Volume per atom and band gap: calculated values for crystals that contain sulfur

This table gives calculated values of the volume per atom and band gap for 14 crystals that contain sulfur, obtained with r2SCAN in VASP 6.6.1. The mean atomic masses are determined by the formulas, not by the calculations.

| crystal | structure | volume per atom (Å³) | mean atomic mass (u) | band gap (eV) |
|---|---|---|---|---|
| ZnBeS2 | I-42d | 16.8 | 35 | 3.579 |
| NaNbS2 | P6_3/mmc | 17.9 | 45 | 0.824 |
| BeAg2SiS4 | C2 | 19.4 | 48 | 1.611 |
| Sc2CuAgS4 | P222_1 | 22.4 | 49 | 1.430 |
| ZnAg2SiS4 | Pc | 20.8 | 55 | 2.246 |
| CrAgS2 | R3m | 18.3 | 56 | 1.131 |
| W2MoS9 | Cmmm | 27.6 | 63 | 0.000 |
| WMoS4 | Cmmm | 18.5 | 68 | 0.000 |
| AlAgTeS | Cc | 25.6 | 74 | 1.930 |
| Ba4SO3 | Cmce | 23.9 | 79 | 2.456 |
| Ag2S | antifluorite | 19.8 | 83 | 0.000 |
| Pb2SO | Pmma | 21.7 | 116 | 0.000 |
| Hg2SeS | P4/mmm | 22.5 | 128 | 0.000 |
| Hg2S | Pn-3m | 37.1 | 144 | 0.000 |

There is a general tendency for the mean atomic mass to be higher where the volume per atom is larger. The tendency does not hold for W2MoS9 and Pb2SO. The volume per atom of W2MoS9, 27.6 Å³, is larger than that of Pb2SO, 21.7 Å³, but its mean atomic mass, 63 u, is lower than the 116 u of Pb2SO.

Hg2S has the largest volume per atom in the table (37.1 Å³). The smallest volume per atom is found for ZnBeS2 (16.8 Å³). The volume per atom hardly differs between Sc2CuAgS4 and Hg2SeS, 22.4 Å³ against 22.5 Å³, whereas the mean atomic mass differs clearly, 49 u against 128 u.